# Fermi velocity and elastic constant C12 of crystals of two elements

The Fermi velocity and elastic constant C12 shown here for 16 crystals of two elements were obtained by calculation, with PBE+D3(BJ) as the method and the unnamed code as the program.

```
crystal             mean Fermi velocity (×10⁵ m/s)  C12 (GPa)
ZrTe2 (CdI2 type)                             5.33       14.5
InS (P6_3/mmc)                                5.39       24.6
TiSe2 (CdI2 type)                             4.18       26.0
TiS2 (CdI2 type)                              3.32       28.6
NbSe2 (CdI2 type)                             5.14       29.6
VS2 (CdI2 type)                               3.41       30.9
NbS2 (CdI2 type)                              4.78       33.1
PtPb2 (P-3m1)                                 9.68       34.8
CuI2 (P4/mmm)                                 5.75       36.9
CuBr2 (P4/mmm)                                4.67       40.2
GeSe2 (CdI2 type)                             3.31       40.5
PtSn2 (P-3m1)                                 9.52       44.8
CuCl2 (P4/mmm)                                4.18       48.3
PdBi2 (I4/mmm)                                9.04       64.6
AgRu3 (Cu3Au type)                            3.58      188.6
PdRu3 (Cu3Au type)                            5.11      208.1
```

No crystal in the table exceeds PdRu3 in elastic constant C12, which reaches 208.1 GPa there, and none falls below ZrTe2, at 14.5 GPa. Knowing the elastic constant C12 of a crystal in this table tells us little about its Fermi velocity. With one element exchanged for its heavier group partner each time, the elastic constant C12 goes down throughout: CuCl2 48.3 GPa, CuBr2 40.2 GPa, CuI2 36.9 GPa.